Using FLEUR MaX-R8.1 at the WC level, we calculated the maximum atomic spin moment and density of states near the Fermi level of 10 films that contain aluminium. The table summarizes the results. These calculations start from structures relaxed with PBE.

| crystal | crystal structure | film | max. spin moment of an atom (μB) | DOS within 0.2 eV of the Fermi level (states/eV per atom) |
|---|---|---|---|---|
| AlFe3(110) | Fm-3m | 8.1 Å | 2.494 | 0.999 |
| Al3Fe2(0001) | – | 12 Å, Fe at the surface | 2.605 | 1.128 |
| MnAl2Cu(110) | P4/mmm | 8.0 Å | 3.071 | 0.578 |
| Al2GaCo3(100) | – | 8 Å, Ga at the surface | 1.265 | 1.058 |
| AlCo2Ni2Pt(001) | – | 13 Å, Al at the surface | 1.754 | 1.155 |
| Al2FeNi3(110) | – | 12 Å, Fe at the surface | 3.029 | 0.665 |
| AlCo(100) | – | 8 Å, Al at the surface | 1.099 | 1.021 |
| Al2CoRh(110) | P4/mmm | 8.3 Å | 0.427 | 0.521 |
| Al2Co3Ge(100) | – | 8 Å, Ge at the surface | 1.178 | 0.998 |
| Al2Co3Si(100) | – | 8 Å, Si at the surface | 1.159 | 0.931 |

No consistent trend connects the maximum atomic spin moment with the density of states near the Fermi level here. At the extremes of maximum atomic spin moment lie MnAl2Cu(110), with 3.071 μB, and Al2CoRh(110), with 0.427 μB.